Crystals that contain tin: volume per atom and density

Using PBE in the unnamed plane-wave code, volume per atom and density were calculated for 19 crystals that contain tin, and the table gives the results. The mean atomic mass needs no calculation of the crystal, since the formula fixes it.

| crystal | structure | mean atomic mass (u) | volume per atom (Å³) | density (g/cm³) |
|---|---|---|---|---|
| SnH5 | F-43m | 20.62 | 6.86 | 4.99 |
| SnO2 | Pm | 50.24 | 12.58 | 6.63 |
| Zn2SnN2 | P-6m2 | 55.50 | 14.68 | 6.28 |
| ZnSn2N2 | P4mm | 66.16 | 18.84 | 5.83 |
| Cu3Sn2 | P6/mmm | 85.61 | 20.80 | 6.83 |
| PdSn2S4 | I4/mmm | 67.44 | 22.06 | 5.08 |
| Ti2SnS | P6/mmm | 61.63 | 22.19 | 4.61 |
| SnSe3 | Cu3Au type | 88.91 | 23.16 | 6.37 |
| PdSn2Se5 | I4/mcm | 92.34 | 23.70 | 6.47 |
| Sn3P2 | R-3m | 83.62 | 24.47 | 5.67 |
| Sn3As | P6_3/mmc | 107.76 | 25.67 | 6.97 |
| Mg2Sn | antifluorite | 55.77 | 26.40 | 3.51 |
| Sn4Se3S | Pm | 92.98 | 27.68 | 5.58 |
| TlSn2 | I4/mmm | 147.27 | 29.10 | 8.40 |
| Ge2SnTe3 | P3m1 | 107.80 | 29.75 | 6.02 |
| SnSe2 | I4_1/amd | 92.22 | 30.41 | 5.04 |
| SnTe3 | P-62m | 125.38 | 33.99 | 6.12 |
| Sn2Sb3Te | P-3m1 | 121.72 | 36.51 | 5.54 |
| Sn2Bi2S | P6/mmm | 137.49 | 40.98 | 5.57 |

Of the crystals in the table, Sn2Bi2S has the largest volume per atom, 40.98 Å³, and SnH5 the smallest volume per atom, 6.86 Å³. In most cases, the volume per atom is larger where the mean atomic mass is higher. Against the trend, the volume per atom of Cu3Sn2 (20.80 Å³) is smaller than that of Mg2Sn (26.40 Å³), even though the mean atomic mass of Cu3Sn2 is higher, 85.61 u against 55.77 u. In Sn3As versus SnSe2 the tendency breaks down too. Although Sn3As has the higher mean atomic mass, at 107.76 u against 92.22 u, the volume per atom of Sn3As (25.67 Å³) is smaller than that of SnSe2 (30.41 Å³). On average, the volume per atom is 33.42 Å³ for the 3 crystals that contain tellurium and 23.10 Å³ for the others.